### Table of density of states near the Fermi level, change in volume per atom and distance to the site's neighbours, point defects in crystals that contain gallium

All values below are calculated results, not measurements: density of states near the Fermi level, change in volume per atom and distance to the site's neighbours of 6 point defects in crystals that contain gallium, obtained with PBE using Quantum ESPRESSO 7.5.

```
crystal,crystal structure,defect,DOS within 0.4 eV of the Fermi level (states/eV per atom),change in volume (%),mean distance to neighbours (Å)
Nb3Ga,Pm-3n,25% Al,1.29,0.124,2.89
BaGa2H2,P-3m1,"F-doped, cell of 30 atoms",0.08,1.708,2.14
HfGa2Ag,P4/mmm,25% Pt,0.41,-0.977,2.88
AlGa5P2N4,P3m1,8.33% O,0.09,1.366,2.13
GaSb,I-4m2,25% Sn,0.45,5.328,3.10
Ga2InBi3,P3m1,12.5% Sn,0.19,2.300,2.99
```

Sorting by density of states near the Fermi level roughly sorts by distance to the site's neighbours as well, with a higher density of states near the Fermi level usually meaning a larger distance to the site's neighbours. The tendency breaks for Nb3Ga with 25% Al and GaSb with 25% Sn. Although the density of states near the Fermi level of Nb3Ga with 25% Al (1.29 states/eV per atom) is higher than that of GaSb with 25% Sn (0.45 states/eV per atom), the distance to the site's neighbours of Nb3Ga with 25% Al (2.89 Å) is smaller than that of GaSb with 25% Sn (3.10 Å). The largest distance to the site's neighbours in the table belongs to GaSb with 25% Sn (3.10 Å), the smallest to AlGa5P2N4 with 8.33% O (2.13 Å).